## Computed mean nearest-neighbour distance and surface energy of films that contain thorium

The table lists mean nearest-neighbour distance and surface energy for 9 films that contain thorium, all calculated with PET-OMat-S in UPET.

\begin{tabular}{lrrrr}
\hline
crystal & crystal structure & film & mean nearest-neighbour distance (Å) & surface energy (J/m²) \\
\hline
ThOs2Si2(100) & I4/mmm & 4.2 Å & 2.520 & 2.144 \\
ThN(001) & rock salt & 7.7 Å & 2.531 & 0.978 \\
ThPd2Si2(100) & I4/mmm & 6.3 Å & 2.562 & 1.478 \\
ThNi(100) & Pnma & 13.9 Å & 2.747 & 1.386 \\
ThInNi(10-10) & P-62m & 6.3 Å & 2.778 & 1.244 \\
Th3Ge2(101) & P4/mbm & 7.3 Å & 2.925 & 1.353 \\
ThBi2(100) & P4/nmm & 4.5 Å & 3.137 & 0.632 \\
ThHg2(11-20) & P6\_3/mmc & 4.8 Å & 3.255 & 0.793 \\
Th3Na(111) & Cu3Au type & 5.7 Å & 3.391 & 0.738 \\
\hline
\end{tabular}

On the whole, a higher surface energy went with a smaller mean nearest-neighbour distance in this table. ThNi(100) and ThN(001) did not fit the tendency. ThNi(100) had the higher surface energy, 1.386 J/m² against 0.978 J/m², and still the larger mean nearest-neighbour distance, 2.747 Å against 2.531 Å. The largest mean nearest-neighbour distance was found for Th3Na(111), at 3.391 Å. The smallest mean nearest-neighbour distance was that of ThOs2Si2(100), at 2.520 Å.